# Crystals with the cubic perovskite structure: calculated elastic constant C44, effective electron mass and transverse speed of sound

The table below lists the elastic constant C44, effective electron mass and transverse speed of sound of 9 crystals with the cubic perovskite structure, all calculated with PBEsol in ABINIT.

```
crystal,C44 (GPa),electron mass (mₑ),transverse speed of sound (km/s)
RbPbI3,3,0.146,1.23
RbSnF3,9,0.364,1.90
CaLiH3,52,0.460,5.59
HfPbO3,72,0.265,2.98
SrZrO3,75,0.486,4.20
SrSnO3,82,0.194,3.86
SrHfO3,83,0.465,3.71
KTaO3,100,0.385,4.30
SrTiO3,115,0.540,4.78
```

On the whole, crystals with a larger effective electron mass also tend to have a higher transverse speed of sound, although the trend is not without exceptions. RbSnF3 and SrSnO3 go against this tendency: with an effective electron mass of 0.364 mₑ, RbSnF3 exceeds SrSnO3 (0.194 mₑ) in this respect, yet its transverse speed of sound, 1.90 km/s, is lower than that of SrSnO3, 3.86 km/s.